The following effective hole mass, Debye temperature and minimum optical phonon frequency values were obtained from VASP calculations with PBEsol. The set comprised 12 crystals of space group C2/m that contain oxygen.

```
crystal     hole mass (mₑ)  elastic Debye temperature (K)  min. optical phonon at Γ (cm⁻¹)
Si2GeSnO8              1.3                          804.0                            149.9
Mg4ZnO5                1.2                          799.0                            146.6
Li2AlGaO4              1.1                          752.8                            226.4
HfSi2GeO8              1.5                          746.3                             80.7
Al2Ga2SiO8             3.3                          727.9                            107.3
SiGe2SnO8              1.3                          727.5                            155.3
Mg2TiGeO6              1.0                          647.7                            -90.7
MgTiO3                 2.2                          643.8                            130.0
LiNbO3                 1.5                          450.9                             64.0
Ca2TaBiO6              0.6                          400.9                            -63.8
Sr2Sb2S3O2             0.5                          283.0                             33.2
TaPb2BiO6              0.5                          246.9                            -52.0
```

- In most cases, the crystals with the higher minimum optical phonon frequency also showed the higher Debye temperature.
- Against the tendency, Sr2Sb2S3O2 shows a higher minimum optical phonon frequency than Mg2TiGeO6 (33.2 cm⁻¹ vs. -90.7 cm⁻¹), while its Debye temperature is lower (283.0 K vs. 647.7 K).
- Li2AlGaO4 came out with the highest minimum optical phonon frequency, 226.4 cm⁻¹. At the other end, Mg2TiGeO6 gave -90.7 cm⁻¹.

For the phonon data in the table, a negative sign marked an imaginary frequency. A structure with such a mode was not stable in this form.